## A table of mean nearest-neighbour distance and lattice parameter b for crystals of space group P2/m that contain oxygen

We calculated the mean nearest-neighbour distance and lattice parameter b of 8 crystals of space group P2/m that contain oxygen with PBE, using Quantum ESPRESSO, and list them in the table.

```
crystal,mean nearest-neighbour distance (Å),b (Å)
Ba4SnPbO8,2.33,3.584
KLaZrTiO6,2.13,4.066
Mg5ZnO6,2.12,3.019
Hf3TiO8,2.05,3.186
TiRuW2O8,1.96,2.867
Li4FeCuO4,1.94,2.779
VZn4AlO8,1.90,2.981
ZrSi2GeO8,1.85,2.890
```

At 4.066 Å, the lattice parameter b of KLaZrTiO6 is the largest in the table. At the other end stands Li4FeCuO4, whose lattice parameter b of 2.779 Å is the smallest. The mean nearest-neighbour distance and the lattice parameter b largely go together: a larger mean nearest-neighbour distance usually comes with a larger lattice parameter b.

Not every pair fits, however. Compared with VZn4AlO8, TiRuW2O8 has the larger mean nearest-neighbour distance, 1.96 Å against 1.90 Å, and still its lattice parameter b of 2.867 Å is smaller than the 2.981 Å of VZn4AlO8. Another counterexample follows from comparing Li4FeCuO4 with ZrSi2GeO8. Although the mean nearest-neighbour distance of Li4FeCuO4 is larger (1.94 Å against 1.85 Å), the lattice parameter b of Li4FeCuO4 is smaller, with 2.779 Å compared with 2.890 Å for ZrSi2GeO8. KLaZrTiO6 and Mg5ZnO6 have nearly the same mean nearest-neighbour distance, 2.13 Å and 2.12 Å, but clearly different lattice parameters b, 4.066 Å and 3.019 Å.